# Crystals of two elements compared by density of states near the Fermi level and Fermi velocity

Listed below are 11 crystals of two elements together with their density of states near the Fermi level and Fermi velocity, as calculated in SIESTA at the PBE level. Note for reference: the atomic positions and cells were relaxed with LDA before these calculations were run. The mean atomic mass is simply read off from the formula of each crystal, not obtained from the calculations.

| crystal | structure | DOS within 0.2 eV of the Fermi level (states/eV per atom) | mean Fermi velocity (×10⁵ m/s) | mean atomic mass (u) |
|---|---|---|---|---|
| CrP | NiAs type | 0.580 | 3.67 | 41 |
| VMn | CsCl type | 0.340 | 5.29 | 53 |
| FeNi | CsCl type | 1.494 | 2.76 | 57 |
| Ge3C | P3m1 | 0.173 | 4.78 | 57 |
| FeNi3 | Cu3Au type | 0.692 | 3.17 | 58 |
| AlRu | CsCl type | 0.771 | 5.67 | 64 |
| NiRu | C2/m | 1.132 | 3.37 | 80 |
| CuSn | NiAs type | 0.316 | 11.89 | 91 |
| FePt | CsCl type | 1.305 | 3.34 | 125 |
| AlAu2 | I4/mmm | 0.230 | 11.87 | 140 |
| TaRe | Cmmm | 0.505 | 7.10 | 184 |

The highest Fermi velocity in the table belongs to CuSn, at 11.89 ×10⁵ m/s, and the lowest to FeNi, at 2.76 ×10⁵ m/s. As a general trend, a crystal with a higher Fermi velocity tends to have a lower density of states near the Fermi level. Compare TaRe with Ge3C. The Fermi velocity is 7.10 ×10⁵ m/s for TaRe and 4.78 ×10⁵ m/s for Ge3C, so TaRe has the higher Fermi velocity, but its density of states near the Fermi level is higher: 0.505 states/eV per atom against 0.173 states/eV per atom. The tendency fails too for AlRu relative to CrP. The Fermi velocity of AlRu is higher (5.67 ×10⁵ m/s and 3.67 ×10⁵ m/s respectively), but its density of states near the Fermi level is higher (0.771 states/eV per atom and 0.580 states/eV per atom respectively). Averaged over the 3 crystals that contain iron, the Fermi velocity is 3.09 ×10⁵ m/s. For the remaining crystals it is 6.71 ×10⁵ m/s.